Below are calculated values for 7 crystals of space group P4mm. The table gives the mean nearest-neighbour distance and density, computed with PBE in GPAW 26.7.0. The calculations do not give the mean atomic mass. It is derived from the formula of each crystal.

```
crystal     mean atomic mass (u)  mean nearest-neighbour distance (Å)  density (g/cm³)
Au4SbAs                    164.1                               2.7375           13.135
LaYAu2Bi4                  182.2                               3.1615           11.005
MnFeNi9Pd                   62.1                               2.5066            8.927
NbAlCuAg                    72.8                               2.6716            7.750
Na2Au2TeSe                 107.7                               2.9530            7.420
RbTaO3                      62.9                               2.1096            6.115
WMoO6                       47.0                               1.8116            5.401
```

LaYAu2Bi4 has the largest mean nearest-neighbour distance in the table, 3.1615 Å. WMoO6 has the smallest, 1.8116 Å. Crystals with a higher mean atomic mass mostly have a larger mean nearest-neighbour distance as well. Au4SbAs and Na2Au2TeSe break the tendency. With 164.1 u, Au4SbAs has a higher mean atomic mass than Na2Au2TeSe, which has 107.7 u. Yet the mean nearest-neighbour distance of Au4SbAs, 2.7375 Å, is smaller than that of Na2Au2TeSe, 2.9530 Å.